Reading a table of point defects in crystals that contain germanium: distance to the site's neighbours and density of states near the Fermi level

The distance to the site's neighbours and density of states near the Fermi level of 7 point defects in crystals that contain germanium appear in the table that follows. They come from calculations with PBE, carried out in the unnamed plane-wave code.

| crystal | crystal structure | defect | mean distance to neighbours (Å) | DOS within 0.4 eV of the Fermi level (states/eV per atom) |
|---|---|---|---|---|
| Si3Ge2Sn2C3 | R3m | Sb-doped, cell of 40 atoms | 2.23 | 0.153 |
| YNbBe2SiGe | P3m1 | 11.1% Sb | 2.33 | 0.260 |
| Ti3WSi3Ge | Pm | 8.33% Al | 2.80 | 0.591 |
| Ge2Sn2C | Cm | 25% In | 2.26 | 0.149 |
| Si2GeSn | R3m | Ga-doped, cell of 28 atoms | 2.44 | 0.120 |
| NiPd2PtGe4 | Pm | 6.25% As | 2.57 | 0.344 |
| Si8GeC7 | Pm | B-doped, cell of 32 atoms | 1.81 | 0.015 |

Of all the crystals listed, Ti3WSi3Ge with 8.33% Al has the largest distance to the site's neighbours (2.80 Å) and B-doped Si8GeC7 the smallest (1.81 Å). Crystals with a higher density of states near the Fermi level tend, on the whole, to have a larger distance to the site's neighbours as well. Compare Sb-doped Si3Ge2Sn2C3 with Ga-doped Si2GeSn: Sb-doped Si3Ge2Sn2C3 has the higher density of states near the Fermi level, 0.153 states/eV per atom as against 0.120 states/eV per atom, and yet its distance to the site's neighbours (2.23 Å) is smaller than that of Ga-doped Si2GeSn (2.44 Å). The 3 crystals that contain carbon have a mean distance to the site's neighbours of 2.10 Å, while the others average 2.54 Å.